# Volume per atom and density of crystals of three elements

Here we turn to 12 crystals of three elements. Their volume per atom and density, as calculated with PBEsol in the unnamed plane-wave code, are listed in the table that follows.

```json
[
  {"crystal": "Pb4Se3S", "structure": "Pmmm", "volume per atom (Å³)": 27.743, "density (g/cm³)": 8.21},
  {"crystal": "ZnSnS2", "structure": "P-4m2", "volume per atom (Å³)": 25.024, "density (g/cm³)": 4.12},
  {"crystal": "Al2In3P5", "structure": "Imm2", "volume per atom (Å³)": 23.231, "density (g/cm³)": 3.95},
  {"crystal": "YCdGe", "structure": "P6_3/mmc", "volume per atom (Å³)": 21.411, "density (g/cm³)": 7.08},
  {"crystal": "NaAlGa", "structure": "P4/nmm", "volume per atom (Å³)": 21.253, "density (g/cm³)": 3.12},
  {"crystal": "Mg14GaW", "structure": "Amm2", "volume per atom (Å³)": 20.614, "density (g/cm³)": 2.99},
  {"crystal": "YInF6", "structure": "P4/mmm", "volume per atom (Å³)": 19.074, "density (g/cm³)": 3.46},
  {"crystal": "CaZrC4", "structure": "C2/m", "volume per atom (Å³)": 12.659, "density (g/cm³)": 3.92},
  {"crystal": "Ta4NbC4", "structure": "I4/m", "volume per atom (Å³)": 11.960, "density (g/cm³)": 13.34},
  {"crystal": "TaWO4", "structure": "Pmn2_1", "volume per atom (Å³)": 11.300, "density (g/cm³)": 10.50},
  {"crystal": "NbMnB2", "structure": "Amm2", "volume per atom (Å³)": 9.763, "density (g/cm³)": 7.21},
  {"crystal": "Ti3AlN4", "structure": "R-3m", "volume per atom (Å³)": 9.081, "density (g/cm³)": 5.18}
]
```

In this table, the volume per atom and the density show no clear relation to each other. The relation we use throughout is that density equals mean atomic mass divided by volume per atom. With the mass in u and the volume in Å³, the factor 1.6605 converts this to g/cm³. The density ranges from 2.99 g/cm³ for Mg14GaW up to 13.34 g/cm³ for Ta4NbC4.